For this entry we calculated the minimum direct gaps of 7 crystals that contain magnesium, using GLLB-SC as implemented in GPAW 26.7.0. The crystal structures were relaxed beforehand with PBE, not with the method used for these values. Unlike the other columns, the mean atomic mass is simply worked out from the formula.

```
crystal     structure  minimum direct gap (eV)  mean atomic mass (u)
Mg6ZnSnSe8       C2/m                    1.975                  60.1
MgCdS2            R3m                    3.503                  50.2
MgZnCdS3         P3m1                    3.075                  49.7
MgZn2SeS2        P3m1                    3.087                  49.7
MgGeN2         Pna2_1                    4.437                  31.2
CaMgF4         P4/mmm                   11.718                  23.4
MgSiO3            R-3                    9.555                  20.1
```

If you sort by mean atomic mass, you will see the minimum direct gap fall as the mean atomic mass rises for most of the crystals, though not for every one. Take MgCdS2 (mean atomic mass 50.2 u, minimum direct gap 3.503 eV) and MgZnCdS3 (mean atomic mass 49.7 u, minimum direct gap 3.075 eV). The first has the higher mean atomic mass, but its minimum direct gap is larger, which goes against the trend.